Crystals that contain antimony: band gap and effective electron mass

This table covers band gap and effective electron mass for 16 crystals that contain antimony. The numbers come from calculations. They were run in CP2K 2026.2 with LDA. The crystal structures were relaxed beforehand with PBE. The mean atomic mass comes straight from the chemical formula. It is not part of the calculations.

| crystal | structure | band gap (eV) | mean atomic mass (u) | electron mass (mₑ) |
|---|---|---|---|---|
| GaFeSb2O6 | R3 | 0.7 | 46.5 | 2.681 |
| GaFeSbAsO6 | R3 | 0.5 | 41.8 | 1.446 |
| Fe2SbAsS2 | Pc | 0.6 | 62.1 | 0.921 |
| Cs4Sb3P3 | Cm | 0.4 | 99.0 | 0.646 |
| Cs4Sb3As2P | Cm | 0.3 | 107.8 | 0.638 |
| Cs4Sb3AsP2 | Cm | 0.3 | 103.4 | 0.611 |
| K3SbS4 | Cmc2_1 | 1.9 | 45.9 | 0.461 |
| KSbO3 | R-3 | 2.4 | 41.8 | 0.434 |
| GaSbO4 | P3_121 | 2.0 | 42.6 | 0.398 |
| AlNi2SbO6 | R3 | 0.6 | 36.2 | 0.349 |
| Ti2Pb4Sb2O13 | Imm2 | 1.2 | 65.5 | 0.299 |
| B3SbP2 | Cc | 0.9 | 36.0 | 0.288 |
| BiSbTe2S | C2/m | 0.3 | 123.6 | 0.146 |
| Al5SbAs3P | R3m | 0.5 | 51.2 | 0.133 |
| BiSb3Te4Se2 | Cm | 0.4 | 124.3 | 0.119 |
| Al4GaSb5 | Cm | 0.8 | 78.6 | 0.056 |

Among these crystals, GaFeSb2O6 has the largest effective electron mass. Al4GaSb5 has the smallest one. The effective electron mass and the mean atomic mass show no clear relation in this table.

LDA tends to underestimate band gaps. Measured values are usually larger.